## Fermi velocity and mean nearest-neighbour distance for a set of crystals that contain rhodium

We calculated the Fermi velocity and mean nearest-neighbour distance of 14 crystals that contain rhodium with PBEsol, using VASP 6.6.1. The results are collected in the table.

\begin{tabular}{lrrr}
\hline
crystal & structure & mean Fermi velocity (×10⁵ m/s) & mean nearest-neighbour distance (Å) \\
\hline
AlCuAgRh & F-43m & 6.887 & 2.6249 \\
ZnRhP2 & R3m & 6.065 & 2.2607 \\
RhRu3 & R-3m & 5.719 & 2.6499 \\
CuRh2Sn & Heusler & 5.253 & 2.6544 \\
LiTiRh2 & Heusler & 4.913 & 2.5718 \\
RhO2 & fluorite & 4.607 & 2.0985 \\
PtRhIr2 & P4/mmm & 4.208 & 2.6374 \\
MnNiRhSn & F-43m & 4.068 & 2.6439 \\
TiRh & CsCl type & 3.538 & 2.6583 \\
Hf2VRh & P4/mmm & 3.218 & 2.7932 \\
RhRu & CsCl type & 2.962 & 2.6192 \\
CoRh & CsCl type & 2.879 & 2.5303 \\
AlFe2Rh & P4/mmm & 2.786 & 2.5465 \\
Ag2RhRu & P4/mmm & 2.524 & 2.6835 \\
\hline
\end{tabular}

Knowing the mean nearest-neighbour distance of a crystal in this table tells little about its Fermi velocity.